**Computed density of states near the Fermi level and work function for films with (100) faces**

Below are 10 films with (100) faces with their density of states near the Fermi level and work function, each calculated with r2SCAN+rVV10 using VASP 6.6.1. The structures used here come from an earlier relaxation with PBE.

| crystal | crystal structure | film | DOS within 0.2 eV of the Fermi level (states/eV per atom) | work function (eV) |
|---|---|---|---|---|
| Zr2Au(100) | I4/mmm | 8.3 Å | 0.974 | 3.5 |
| Nb3B2(100) | P4/mbm | 6.2 Å | 0.776 | 3.9 |
| TiNiSi2(100) | Pmn2_1 | 5.7 Å | 0.714 | 4.5 |
| TiVW2N2(100) | Imm2 | 6.3 Å | 0.643 | 4.1 |
| LiCoAs(100) | P4/nmm | 9.4 Å | 0.640 | 4.3 |
| Ni2PI(100) | Pmn2_1 | 7.0 Å | 0.631 | 4.5 |
| NbMoAs4(100) | C2/m | 16.8 Å | 0.447 | 4.8 |
| Nb2CN(100) | C2/m | 6.7 Å | 0.419 | 3.4 |
| Ti2SiC(100) | Pmn2_1 | 8.9 Å | 0.399 | 3.9 |
| YPd2Sb2(100) | P4/nmm | 6.7 Å | 0.360 | 4.0 |

The work function and the density of states near the Fermi level do not show any clear connection across these crystals. In this table, Zr2Au(100) has the highest density of states near the Fermi level, at 0.974 states/eV per atom, and YPd2Sb2(100) the lowest, at 0.360 states/eV per atom.